The bulk modulus, effective hole mass, minimum direct gap and effective electron mass of crystals of space group Cm that contain sulfur

What follows is a set of 9 crystals of space group Cm that contain sulfur, with the bulk modulus, effective hole mass, minimum direct gap and effective electron mass of each worked out by calculation with PBEsol in the unnamed plane-wave code.

```
crystal      bulk modulus (GPa)  hole mass (mₑ)  minimum direct gap (eV)  electron mass (mₑ)
CaCu2SiSeS3                  67            0.65                    1.687                0.30
BeCu2SiSeS3                  92            0.48                    1.276                0.40
CdCu2SiSeS3                  81            0.41                    0.878                0.15
MgHgS2                       58            0.39                    1.056                0.16
Mg2Zn4Te3S3                  53            0.32                    0.677                0.18
Zn2SeS                       72            0.28                    1.561                0.13
ZnCd3HgS5                    64            0.25                    0.715                0.09
ZnCd2Hg2S5                   64            0.17                    0.423                0.06
Ge3TeSeS                     46            0.09                    0.332                0.23
```

No crystal in the table has a minimum direct gap above that of CaCu2SiSeS3, which comes to 1.687 eV, and none falls below that of Ge3TeSeS, at 0.332 eV. Where the effective hole mass is larger, the minimum direct gap is usually larger as well. The trend is not without exceptions. The effective hole mass of CdCu2SiSeS3 is larger than that of Zn2SeS, 0.41 mₑ compared with 0.28 mₑ, but the minimum direct gap of CdCu2SiSeS3 is smaller: 0.878 eV against 1.561 eV. Averaged over the 3 crystals that contain silicon, the minimum direct gap is 1.280 eV. For the others, it is 0.794 eV.